### Computed volume per atom and density for a set of crystals of three elements

The table below collects the calculated volume per atom and density of 8 crystals of three elements, obtained with revTPSS in VASP. The mean atomic mass is given by the chemical formula alone and was not calculated.

| crystal | volume per atom (Å³) | density (g/cm³) | mean atomic mass (u) |
|---|---|---|---|
| Li2InAg (F-43m) | 16.950 | 5.8 | 59.1 |
| ZnCdTe2 (R3m) | 31.739 | 5.7 | 108.2 |
| In2SbAs (P-4m2) | 31.754 | 5.6 | 106.6 |
| CdSnAs2 (I-42d) | 28.460 | 5.6 | 95.2 |
| Ti8Si5Ge3 (Cm) | 14.999 | 5.1 | 46.3 |
| Be4Te3Se (P-43m) | 21.141 | 4.9 | 62.2 |
| CdCN2 (R-3m) | 13.462 | 4.7 | 38.1 |
| Mg2TeS (P4/mmm) | 22.246 | 3.9 | 52.1 |

With 31.754 Å³, In2SbAs has the largest volume per atom in the table, and CdCN2 has the smallest, at 13.462 Å³. In general, a higher mean atomic mass goes together with a larger volume per atom, though not in every case. An exception appears with Li2InAg and Mg2TeS. Although Li2InAg has the higher mean atomic mass (59.1 u against 52.1 u), its volume per atom of 16.950 Å³ is smaller than the 22.246 Å³ of Mg2TeS.